Computed bulk modulus, shear modulus and mean nearest-neighbour distance for crystals of three elements

The table lists the bulk modulus, shear modulus and mean nearest-neighbour distance of 16 crystals of three elements, calculated with MACE-MPA-0 in MACE. We take the mean atomic mass from the formula, not from the calculations.

| crystal | structure | bulk modulus (GPa) | shear modulus (GPa) | mean nearest-neighbour distance (Å) | mean atomic mass (u) |
|---|---|---|---|---|---|
| WMo2O9 | P-3m1 | 194.83 | 109 | 1.9241 | 43 |
| MoTe3O12 | P4/mmm | 152.29 | 98 | 1.9084 | 42 |
| ScInN2 | Pmn2_1 | 121.38 | 43 | 2.1265 | 47 |
| NiPtSi | Pm | 183.91 | 51 | 2.3268 | 94 |
| Fe5Co2Ni3 | P4/mmm | 156.46 | 58 | 2.5229 | 57 |
| NbAlO4 | Pmma | 46.73 | 26 | 1.9160 | 31 |
| V3Zn8Pt | P4/mmm | 129.89 | 59 | 2.7074 | 73 |
| MgSiAs2 | R-3m | 73.87 | 39 | 2.6022 | 51 |
| MgSnN2 | R3m | 129.02 | 57 | 2.0694 | 43 |
| FeCo2Pt | Pmmm | 189.12 | 74 | 2.5052 | 92 |
| CsNbO3 | cubic perovskite | 160.94 | 100 | 2.2629 | 55 |
| Fe3Co2Pt | P4/mmm | 192.14 | 61 | 2.5326 | 80 |
| NiCuSn2 | P3m1 | 86.39 | 35 | 2.5925 | 90 |
| Mg2MnS3 | I-4m2 | 52.79 | 15 | 2.4487 | 33 |
| TiTaMo10 | I4/mmm | 284.90 | 103 | 2.7310 | 99 |
| CsGeBr3 | cubic perovskite | 22.80 | 14 | 3.0493 | 89 |

The table shows a tendency for the mean atomic mass to increase along with the mean nearest-neighbour distance. MgSiAs2 departs from this tendency: its mean nearest-neighbour distance is larger than that of NiPtSi (2.6022 Å against 2.3268 Å), yet its mean atomic mass is lower (51 u against 94 u). MoTe3O12 marks the lower end of the mean nearest-neighbour distance values with 1.9084 Å, and CsGeBr3 the upper end with 3.0493 Å. Fe5Co2Ni3 and FeCo2Pt have nearly the same mean nearest-neighbour distance (2.5229 Å and 2.5052 Å) but clearly different values of the mean atomic mass (57 u and 92 u).